**Computed band gap and mean nearest-neighbour distance for a set of crystals of space group Cm**

For each of 17 crystals of space group Cm, the band gap and mean nearest-neighbour distance were calculated using r2SCAN as implemented in VASP, and the results are collected in the following table.

| crystal | band gap (eV) | mean nearest-neighbour distance (Å) |
|---|---|---|
| YScGa4N6 | 3.09 | 1.99 |
| Ta4Nb2C3 | 0.00 | 2.18 |
| In6SbN5 | 0.00 | 2.22 |
| Y2Sc2AlInN6 | 1.24 | 2.23 |
| Co2NiPt5Si8 | 0.00 | 2.32 |
| ZrHfC2 | 0.00 | 2.32 |
| Al4GaAsP4 | 1.82 | 2.37 |
| Al2Ga2As3P | 1.51 | 2.41 |
| BaMgI2F2 | 3.05 | 2.41 |
| Al5SbAs5P | 0.37 | 2.45 |
| Al5CoCu | 0.00 | 2.51 |
| AlGaSbAs | 0.25 | 2.51 |
| ZrHfTi2Si8 | 0.00 | 2.52 |
| Ta2AsP | 0.00 | 2.55 |
| Hg5SeS4 | 0.00 | 2.58 |
| CaMg2CdSe4 | 2.48 | 2.61 |
| TaNb2Al7Ni2 | 0.00 | 2.65 |

We find no consistent trend linking the band gap to the mean nearest-neighbour distance among the entries listed. With a mean nearest-neighbour distance of 2.22 Å for In6SbN5 and 2.23 Å for Y2Sc2AlInN6, the two crystals are almost equal in this respect, but the band gap is 0.00 eV for In6SbN5 and 1.24 eV for Y2Sc2AlInN6. No conclusion about the synthesis of these crystals can be drawn from calculations of this type, and some of the structures exist only on paper.